### Maximum zone-centre phonon frequency without LO shift, bulk modulus and Poisson's ratio of crystals of three elements

Below are 11 crystals of three elements with their maximum zone-centre phonon frequency without LO shift, bulk modulus and Poisson's ratio. All values were calculated in LAMMPS at the EAM level.

```
crystal   structure  max. phonon at Γ, no LO shift (cm⁻¹)  bulk modulus (GPa)  Poisson's ratio
Fe2CoCu        P2/m                                290.56               139.0             0.37
Fe8Ni3Pt      P-3m1                                280.32               140.3             0.37
Fe2CoPd       P-6m2                                278.65               154.8             0.37
Ni2PdPt        C2/m                                263.65               197.3             0.37
Fe2CoNi     Heusler                                277.64               156.8             0.34
Co3Ni4Pd       P2/m                                298.25               171.8             0.33
TiTaMo2        P2/m                                275.41               195.8             0.31
Ta2W2Mo        I4mm                                202.07               243.7             0.31
TiTaMo2        Imm2                                280.18               191.2             0.31
TaW6Mo         R-3m                                228.90               287.0             0.29
Al3CoNi         R3m                                356.17               124.1             0.29
```

Where the maximum zone-centre phonon frequency without LO shift is higher, the bulk modulus tends to be lower. Co3Ni4Pd goes against this: its maximum zone-centre phonon frequency without LO shift is higher than that of Fe8Ni3Pt (298.25 cm⁻¹ against 280.32 cm⁻¹), yet its bulk modulus of 171.8 GPa is higher than the 140.3 GPa of Fe8Ni3Pt.

Range of maximum zone-centre phonon frequency without LO shift: from 202.07 cm⁻¹ for Ta2W2Mo up to 356.17 cm⁻¹ for Al3CoNi. For the 4 entries that contain molybdenum, the mean maximum zone-centre phonon frequency without LO shift comes to 246.64 cm⁻¹, against 292.18 cm⁻¹ for the others.